# The maximum atomic spin moment and maximum gap near the Fermi level of point defects in crystals that contain fluorine

In the following table, 10 point defects in crystals that contain fluorine are compared by their maximum atomic spin moment and maximum gap near the Fermi level, each value calculated with PBEsol in VASP 6.6.1. All calculations start from structures relaxed earlier with PBE.

| crystal | crystal structure | defect | max. spin moment of an atom (μB) | max. gap near the Fermi level (eV) |
|---|---|---|---|---|
| BaPdF4 | I4/mcm | H interstitial, cell of 25 atoms | 0.829 | 1.64 |
| CaF2 | I4/mmm | Sc-doped, +1% biaxial strain in the (001) plane, cell of 24 atoms | 0.734 | 6.58 |
| KAuF4 | I4/mcm | Se-doped, cell of 24 atoms | 0.489 | 0.54 |
| AlF3 | Cmcm | Al vacancy (site 2 of 2), cell of 23 atoms | 0.452 | 6.65 |
| BeF2 | P3_121 | Be vacancy, cell of 26 atoms | 0.448 | 6.93 |
| CaAlF5 | C2/c | Ge-doped, cell of 28 atoms | 0.387 | 3.30 |
| CsBe2BO3F2 | R32 | Ge-doped, cell of 36 atoms | 0.308 | 3.28 |
| KAgGeF6 | F-43m | In-doped, cell of 36 atoms | 0.225 | 2.05 |
| CaZnF4 | I4_1/a | Ca vacancy, cell of 23 atoms | 0.206 | 5.06 |
| BaF2 | fluorite | F vacancy, cell of 23 atoms | 0.026 | 5.17 |

No clear relation between maximum atomic spin moment and maximum gap near the Fermi level appears in this table.